Table of minimum direct gap and surface energy for films with (001) faces

In this exercise we work with 14 films with (001) faces, whose minimum direct gap and surface energy were computed at the PBE level in GPAW.

```
crystal       crystal structure    film  minimum direct gap (eV)  surface energy (J/m²)
KF(001)               rock salt  10.8 Å                      5.2                  0.177
SnF2(001)              P4_12_12   8.5 Å                      4.4                  0.014
MgH2(001)                rutile  12.0 Å                      4.1                  0.691
SiO2(001)              P4_12_12  10.6 Å                      3.7                  1.864
WPbO4(001)               I4_1/a   6.1 Å                      3.7                  0.201
ZrTiO4(001)                P2_1  10.3 Å                      2.7                  2.099
SnSiO4(001)                P2_1   9.4 Å                      2.5                  0.279
CaSe(001)             rock salt  14.9 Å                      2.2                  0.366
Al4GeO8(001)               C2/m  15.2 Å                      1.9                  1.415
KNaTe(001)                 Pnma  18.7 Å                      1.8                  0.266
KSbS2(001)                 C2/c  14.8 Å                      1.4                  0.133
PbS(001)              rock salt  12.0 Å                      1.3                  0.132
AlInO3(001)                C2/m  17.6 Å                      1.0                  1.383
Ag2Se(001)           P2_12_12_1   3.8 Å                      0.8                  0.232
```

No clear connection between minimum direct gap and surface energy can be read from these values. At the top of the range stands KF(001), with a minimum direct gap of 5.2 eV. At the bottom stands Ag2Se(001), with 0.8 eV.